Comparing crystals of space group P-4m2 by mean nearest-neighbour distance, density and formation energy

Below you will find 18 crystals of space group P-4m2. Their mean nearest-neighbour distance, density and formation energy were calculated with PET-OMAD-S, and UPET 0.3.1 was the program used.

| crystal | mean nearest-neighbour distance (Å) | density (g/cm³) | formation energy (eV/atom) |
|---|---|---|---|
| BaNaInP2 | 2.972 | 3.28 | -0.2011 |
| RbBaInP2 | 3.039 | 3.41 | -0.3090 |
| CsBaInP2 | 3.060 | 3.67 | -0.3447 |
| Al2Ga3InP6 | 2.379 | 3.70 | -0.4118 |
| YAl2Ga3N6 | 1.958 | 5.03 | -0.9709 |
| GaIn3As2P2 | 2.523 | 5.12 | -0.2203 |
| ZnGeAs2 | 2.430 | 5.32 | -0.1107 |
| In3CuSb2S2 | 2.564 | 5.50 | -0.2199 |
| Zn6Te4SeS | 2.523 | 5.51 | -0.4854 |
| In3CuAs2Se2 | 2.543 | 5.68 | -0.2946 |
| Ga2AsN | 2.132 | 5.78 | -0.1659 |
| In3CuSb2Te2 | 2.720 | 5.86 | -0.1391 |
| InBN2 | 1.777 | 6.42 | -0.0993 |
| GeSnPb2 | 2.797 | 7.23 | 0.2178 |
| Al4Cu11Ag | 2.563 | 7.71 | -0.1721 |
| GePb4C3 | 2.355 | 9.18 | 1.2554 |
| TiAl2W5 | 2.545 | 13.92 | -0.0982 |
| TaAl2W5 | 2.561 | 15.46 | -0.0624 |

- One trend stands out: when the density is higher, the formation energy is in most cases higher too.
- Not every pair follows it. Compare Zn6Te4SeS and BaNaInP2: the density of Zn6Te4SeS is 5.51 g/cm³, that of BaNaInP2 is 3.28 g/cm³, but for the formation energy we find -0.4854 eV/atom for Zn6Te4SeS and -0.2011 eV/atom for BaNaInP2, so the formation energy of Zn6Te4SeS is lower.
- On average, the formation energy is 0.4542 eV/atom for the 3 crystals that contain germanium and -0.2796 eV/atom for the remaining ones.

Whether all of these crystals can be made is not something these calculations show. Some of them exist only on paper.